### Distance to the site's neighbours and change in volume per atom of point defects in crystals that contain cobalt

Using the chgnet package with CHGNet 0.3.0, we computed the distance to the site's neighbours and change in volume per atom of 15 point defects in crystals that contain cobalt, and the table reports the results.

```
crystal      crystal structure                      defect  mean distance to neighbours (Å)  change in volume (%)
Co                         fcc  Re-doped, cell of 27 atoms                           2.5183                  1.29
Hf2CoCuGe2                 R3m  Ru-doped, cell of 24 atoms                           2.6179                  1.66
CoPdO2                    R-3m                    14.3% Fe                           1.9748                 -0.30
Co2Pd                   I4/mmm                      20% Cu                           2.6171                 -2.05
GaFeCo2                Heusler  Sn-doped, cell of 32 atoms                           2.5941                  1.87
AlCo                 CsCl type                    6.25% Zn                           2.4871                 -0.01
FeCo                 CsCl type  Rh-doped, cell of 32 atoms                           2.5387                  1.46
V3Co                     Pm-3n                      25% Ga                           2.6526                  2.28
CaCo2As2                I4/mmm                      10% Cu                           2.4389                  0.77
MnCo2Ge                Heusler                      25% Ni                           2.5003                  0.41
CoNiSi            half-Heusler  Mn-doped, cell of 24 atoms                           2.2930                 -0.22
Co4Si3Ge                    R3                    6.25% Pt                           2.6595                  2.48
Co3Ir                     Cmmm                    16.7% Zn                           2.5815                  2.87
Fe3CoNi8                  Pmmm                    6.25% Al                           2.5144                  1.27
Mn2FeCo3Ni6               Pmm2                    8.33% Li                           2.5214                  0.33
```

Among these crystals, Co3Ir with 16.7% Zn has the largest change in volume per atom, 2.87 %, and Co2Pd with 20% Cu the smallest, -2.05 %. In general, the change in volume per atom is larger where the distance to the site's neighbours is larger, with some exceptions. Compared with CaCo2As2 with 10% Cu, Co2Pd with 20% Cu has a larger distance to the site's neighbours (2.6171 Å versus 2.4389 Å) but a change in volume per atom that is smaller (-2.05 % versus 0.77 %), contrary to the general tendency. A further exception is found for Ru-doped Hf2CoCuGe2 and Co3Ir with 16.7% Zn: Ru-doped Hf2CoCuGe2 has the larger distance to the site's neighbours (2.6179 Å against 2.5815 Å), yet its change in volume per atom of 1.66 % is smaller than the value of 2.87 % for Co3Ir with 16.7% Zn. Although the distance to the site's neighbours of Co2Pd with 20% Cu (2.6171 Å) is close to that of Sn-doped GaFeCo2 (2.5941 Å), their changes in volume per atom differ clearly, at -2.05 % and 1.87 %.